**Computed values of density and mean nearest-neighbour distance for elemental crystals**

For 18 elemental crystals, the density and mean nearest-neighbour distance were calculated with r2SCAN, using VASP. The results are given in the table below.

```
crystal,structure,density (g/cm³),mean nearest-neighbour distance (Å)
Se,Pm-3m,5.88,2.81
Pd,R-3m,11.76,2.76
Al,I4/mmm,2.82,2.81
Ga,fcc,6.48,2.93
Mn,fcc,8.77,2.45
Be,P4_2/mnm,1.87,2.16
In,bcc,7.12,3.26
Sb,fcc,7.46,3.37
Sb,P6/mmm,7.05,3.08
Ba,fcc,3.43,4.55
Se,C2/m,5.72,2.64
C,Cmcm,3.25,1.53
Ir,bcc,21.41,2.69
Nb,Fddd,8.43,2.74
Bi,C2/m,10.25,3.10
Y,R-3m,4.43,3.56
Al,Ia-3,1.90,2.56
C,R-3,3.54,1.49
```

The mean nearest-neighbour distance and the density show no clear relation in this table. Among these crystals, the density of Ir is the highest, at 21.41 g/cm³. That of Be is the lowest, at 1.87 g/cm³. Although the mean nearest-neighbour distance of Se (C2/m) (2.64 Å) is close to that of Ir (2.69 Å), their density differs clearly: 5.72 g/cm³ against 21.41 g/cm³.